For 8 crystals that contain arsenic, we calculated minimum direct gaps with HSE06, using the unnamed code. The results are given in the following table. Before these calculations, all structures were relaxed with PBEsol. Only the mean atomic mass is not a calculated quantity here. It is fixed by the formula.

```
crystal	structure	mean atomic mass (u)	minimum direct gap (eV)
AlIn5Sb4As2	Cm	103	0.27
Al5Ga2Sb2As5	R3m	64	1.16
SrAgAs	P4_2/mmc	90	1.34
Mg6As3P	R-3m	40	1.46
Sr2Zn3As2O2	I4/mmm	61	1.57
MgGeAsN	P3m1	46	1.89
AlGa4InAs2P4	Cm	58	2.14
YAlAsN	P3m1	51	3.04
```

Among these crystals, YAlAsN has the largest minimum direct gap (3.04 eV), while AlIn5Sb4As2 has the smallest (0.27 eV). There is a general tendency for the minimum direct gap to be smaller in crystals whose mean atomic mass is higher. An exception is found in AlGa4InAs2P4 and Mg6As3P. The mean atomic mass is 58 u for AlGa4InAs2P4 and 40 u for Mg6As3P, so AlGa4InAs2P4 has the higher mean atomic mass, while its minimum direct gap, 2.14 eV, is larger than that of Mg6As3P, 1.46 eV.